Calculated distance to the site's neighbours and density of states near the Fermi level of point defects in crystals that contain bromine

Below are distance to the site's neighbours and density of states near the Fermi level for 6 point defects in crystals that contain bromine, as obtained from calculations with PBE in VASP.

```
crystal	crystal structure	defect	mean distance to neighbours (Å)	DOS within 0.4 eV of the Fermi level (states/eV per atom)
La3GaBr3	Pm-3m	Cl-doped, cell of 28 atoms	3.005	0.39
TiBr3	–	16.7% Se, sheet	2.414	0.35
YCBr	–	25% N, sheet	1.345	0.20
Ti2PBr	P-6m2	25% Se, +2% biaxial strain in the (0001) plane	2.689	0.85
ScV2BrN2	P-6m2	P-doped, cell of 24 atoms	2.283	0.70
Y2BBr2N	–	P-doped, sheet, cell of 24 atoms	1.879	0.22
```

Ti2PBr with 25% Se has the highest density of states near the Fermi level, at 0.85 states/eV per atom. YCBr with 25% N has the lowest, at 0.20 states/eV per atom. A larger distance to the site's neighbours mostly goes with a higher density of states near the Fermi level in this table. The tendency does not hold for Cl-doped La3GaBr3 compared with Ti2PBr with 25% Se. With distance to the site's neighbours values of 3.005 Å and 2.689 Å, their densities of states near the Fermi level are 0.39 states/eV per atom and 0.85 states/eV per atom, so the density of states near the Fermi level of Cl-doped La3GaBr3 is lower.